## Calculated density and volume per atom for crystals that contain arsenic

For 13 crystals that contain arsenic I calculated the density and volume per atom with SevenNet-l3i5+D3(BJ), using SevenNet. The results are in the table.

```
crystal	structure	density (g/cm³)	volume per atom (Å³)
Al3InSbAs3	Cm	4.36	25.828
CdAs	Pbca	6.57	23.663
AlInAs2	P-4m2	4.73	25.621
BaHgAsF	P4/nmm	7.80	22.977
CdGeAs2	I-42d	5.50	25.291
CdAs2O6	P-31m	5.83	11.344
Rb2KAsF6	Fm-3m	3.44	19.234
Al2Ga2AsP3	Amm2	3.61	20.747
AlInAs2	Pmn2_1	4.75	25.502
AlAsO4	P3_121	3.35	13.694
Cu3AsSe3	R3c	6.36	18.742
Cd2AsCl	R3m	4.79	29.059
BaMgAsF	P4/nmm	4.63	22.927
```

Of all entries, Cd2AsCl comes out with the largest volume per atom (29.059 Å³). The smallest volume per atom is that of CdAs2O6, at 11.344 Å³. There is no clear tendency linking density and volume per atom among these entries. For the density I divide the mean atomic mass (in u) by the volume per atom (in Å³) and multiply by 1.6605, which gives g/cm³. Averaged over the 3 crystals that contain indium, the volume per atom is 25.650 Å³. For the rest it is 20.768 Å³.